Mean nearest-neighbour distance, elastic constant C11 and elastic constant C12 of crystals that contain gallium

For 7 crystals that contain gallium, the mean nearest-neighbour distance, elastic constant C11 and elastic constant C12 were calculated with PBEsol using VASP, and the results are collected in the table.

```
crystal     structure  mean nearest-neighbour distance (Å)  C11 (GPa)  C12 (GPa)
Al2Ga3InN6      P-4m2                                1.942     344.50      56.94
ScGaBi2O6         R-3                                2.083     245.96      96.81
Ga2InAs3         P3m1                                2.479     112.57      39.82
AlGaNi2       Heusler                                2.482     208.37     160.78
Li2GaPt         F-43m                                2.592     111.90      83.12
Al2GaSb3         P3m1                                2.659      97.76      33.74
GaInAs2          R-3m                                2.703     106.47      53.44
```

The elastic constant C11 and the mean nearest-neighbour distance mostly ran in opposite directions: crystals with a higher elastic constant C11 generally showed a smaller mean nearest-neighbour distance. AlGaNi2 did not follow this tendency. Its elastic constant C11 was higher than that of Ga2InAs3 (208.37 GPa against 112.57 GPa), yet its mean nearest-neighbour distance was larger, at 2.482 Å against 2.479 Å. GaInAs2 gave the largest mean nearest-neighbour distance of all the crystals listed (2.703 Å), and Al2Ga3InN6 gave the smallest mean nearest-neighbour distance (1.942 Å).